The table below lists the longitudinal speed of sound, elastic constant C11 and shear modulus of 13 crystals of three elements, calculated with HSEsol in the unnamed plane-wave code.

| crystal | structure | longitudinal speed of sound (km/s) | C11 (GPa) | shear modulus (GPa) |
|---|---|---|---|---|
| SrNiBr6 | R-3m | 2.2 | 11.11 | 6.53 |
| SrNiF6 | R-3m | 4.7 | 83.78 | 26.64 |
| InAuSn | half-Heusler | 3.2 | 105.49 | 19.74 |
| InCuSn | half-Heusler | 3.7 | 112.44 | 27.27 |
| MgScCu2 | Heusler | 5.2 | 119.27 | 38.65 |
| InNiSn | half-Heusler | 4.5 | 177.38 | 48.75 |
| Y3CdN | Pm-3m | 5.6 | 181.62 | 70.78 |
| HfZn3Al3 | R-3m | 5.2 | 197.63 | 57.20 |
| CuPd2Sn | P4/mmm | 4.7 | 215.20 | 56.11 |
| NiPd2Sn | P4/mmm | 5.1 | 263.02 | 73.96 |
| Ta6AlNi | Pm-3 | 4.7 | 390.09 | 84.45 |
| ZrNbC2 | P-3m1 | 8.9 | 579.87 | 221.76 |
| ZrTaC2 | P-3m1 | 7.6 | 591.08 | 225.76 |

The table suggests that the shear modulus generally follows the longitudinal speed of sound: crystals whose longitudinal speed of sound is higher mostly have a shear modulus that is higher too. The tendency does not hold for MgScCu2 and Ta6AlNi. With a higher longitudinal speed of sound (5.2 km/s against 4.7 km/s), MgScCu2 still has a lower shear modulus (38.65 GPa against 84.45 GPa). If we separate out the 3 crystals that contain indium, their mean longitudinal speed of sound comes to 3.8 km/s, compared with 5.4 km/s for the others.